Here are 14 crystals of space group Amm2 that contain nitrogen. We calculated their Poisson's ratio, shear modulus, mean nearest-neighbour distance and density with SevenNet-0, using SevenNet 0.13.0.

\begin{tabular}{lrrrr}
\hline
crystal & Poisson's ratio & shear modulus (GPa) & mean nearest-neighbour distance (Å) & density (g/cm³) \\
\hline
HfTaNbN3 & 0.296 & 138 & 2.2545 & 12.052 \\
Hf5TaN6 & 0.335 & 111 & 2.2523 & 13.888 \\
Ta2Nb3C2N3 & 0.309 & 125 & 2.2496 & 10.345 \\
Ta2NbN3 & 0.301 & 152 & 2.2274 & 12.492 \\
Nb3Mo2CN4 & 0.311 & 128 & 2.2255 & 8.232 \\
Nb3Mo2C2N3 & 0.302 & 128 & 2.2190 & 8.132 \\
Ta2WN3 & 0.327 & 130 & 2.2132 & 15.056 \\
TiTa2N3 & 0.298 & 149 & 2.2058 & 11.720 \\
TiTaNbN3 & 0.298 & 146 & 2.2057 & 9.389 \\
Ta2NbVN4 & 0.327 & 134 & 2.1772 & 10.960 \\
Ta2VN3 & 0.320 & 130 & 2.1767 & 12.084 \\
ZrHfTi6N8 & 0.303 & 124 & 2.1441 & 6.752 \\
TaVN2 & 0.342 & 114 & 2.1069 & 10.694 \\
Nb4Cr4CN3 & 0.392 & 64 & 2.0543 & 7.719 \\
\hline
\end{tabular}

For the Poisson's ratio, the two ends are Nb4Cr4CN3 at 0.392 and HfTaNbN3 at 0.296. Put the shear modulus next to the Poisson's ratio. Mostly, when one goes up, the other goes down. Here's an exception. The shear modulus of Ta2WN3, 130 GPa, is higher than the 124 GPa of ZrHfTi6N8. Even so, the Poisson's ratio of Ta2WN3 is higher: 0.327, where ZrHfTi6N8 has 0.303. Same thing with Ta2NbVN4 and Ta2Nb3C2N3. Look at shear modulus first. Ta2NbVN4 is at 134 GPa and Ta2Nb3C2N3 is at 125 GPa, so Ta2NbVN4 has the higher shear modulus. Now Poisson's ratio. Ta2NbVN4 is at 0.327 and Ta2Nb3C2N3 is at 0.309. So the Poisson's ratio of Ta2NbVN4 is higher. Mean Poisson's ratio: 0.300 for the 3 crystals that contain titanium, 0.324 for the others. These results say nothing about whether the crystals can be made. Some of them have only been proposed on paper.